Using SevenNet-0 in SevenNet 0.13.0, we obtain the volume per atom, Debye temperature and shear modulus of 10 crystals of three elements. The table below lists the results.

| crystal | structure | volume per atom (Å³) | elastic Debye temperature (K) | shear modulus (GPa) |
|---|---|---|---|---|
| Zn5HgTe6 | Cm | 30.6 | 167.6 | 14.36 |
| In4SbP3 | Amm2 | 28.9 | 206.1 | 17.40 |
| Ni2PdPt | Pmm2 | 13.2 | 271.1 | 47.61 |
| BeCu3S4 | P-43m | 17.0 | 296.9 | 20.55 |
| TaNbV4 | F-43m | 15.1 | 316.7 | 47.26 |
| Mg2Sb2O7 | C2/m | 14.3 | 382.3 | 33.04 |
| NaScF4 | R-3m | 12.7 | 426.0 | 28.01 |
| Zr4C3O | R-3m | 12.9 | 557.7 | 103.64 |
| NbAlO4 | Pbcn | 10.4 | 676.6 | 96.24 |
| BSbO4 | I4_1/amd | 9.4 | 692.2 | 112.69 |

On the whole, the Debye temperature falls as the volume per atom rises, with some exceptions. An exception is TaNbV4: its volume per atom of 15.1 Å³ is larger than that of Ni2PdPt (13.2 Å³), while its Debye temperature of 316.7 K is higher than that of Ni2PdPt (271.1 K). BSbO4 has the highest Debye temperature in the table, 692.2 K, and Zn5HgTe6 has the lowest, 167.6 K.